# Calculated surface energy and work function for films with (001) faces

We calculated surface energy and work function for 7 films with (001) faces. The method was PBE+D3 and the program was CP2K. The results are collected in the table below.

| crystal | crystal structure | film | surface energy (J/m²) | work function (eV) |
|---|---|---|---|---|
| Sr2CuO3(001) | Immm | 19.1 Å | 0.842 | 2.056 |
| Ge5Pb(001) | C2/m | 9.8 Å | 0.943 | 4.166 |
| CuAuSn2(001) | Pnnm | 8.6 Å | 1.022 | 4.470 |
| LaSi(001) | Pnma | 5.9 Å | 1.235 | 2.872 |
| LiAg2(001) | P2/m | 6.7 Å | 1.262 | 4.036 |
| GeO2(001) | I4_1/amd | 11.4 Å | 1.964 | 6.873 |
| LaB12(001) | Fm-3m | 3.8 Å | 3.555 | 5.039 |

For most crystals here, the surface energy and the work function change in the same direction. A higher surface energy usually comes with a larger work function. LaSi(001) and Ge5Pb(001) go against this tendency. LaSi(001) has the higher surface energy of the two (1.235 J/m² and 0.943 J/m²), but its work function of 2.872 eV is smaller than that of Ge5Pb(001), which is 4.166 eV.